Below are density and lattice parameter a for 16 crystals with the zinc-blende structure. The values come from PET-OMAD-S+D3(BJ) calculations run in UPET.

| crystal | density (g/cm³) | a (Å) |
|---|---|---|
| BN | 3.6 | 3.5913 |
| SiC | 3.3 | 4.3319 |
| GaN | 6.2 | 4.4729 |
| ZnO | 5.8 | 4.5254 |
| GeC | 6.0 | 4.5372 |
| BeS | 2.5 | 4.7940 |
| HfC | 10.3 | 4.9683 |
| SnC | 7.0 | 4.9980 |
| BeSe | 4.5 | 5.0758 |
| ZnS | 4.3 | 5.3067 |
| BeTe | 5.3 | 5.5447 |
| ZnSe | 5.5 | 5.5753 |
| AlAs | 3.8 | 5.6252 |
| InP | 4.9 | 5.8236 |
| InAs | 5.8 | 6.0290 |
| CdTe | 6.0 | 6.4127 |

Of all entries, CdTe shows the largest lattice parameter a (6.4127 Å) and BN the smallest (3.5913 Å). Sorting by density does not bring out any clear order in lattice parameter a. Down the group the lattice parameter a climbs without a break: ZnO 4.5254 Å, ZnS 5.3067 Å, ZnSe 5.5753 Å.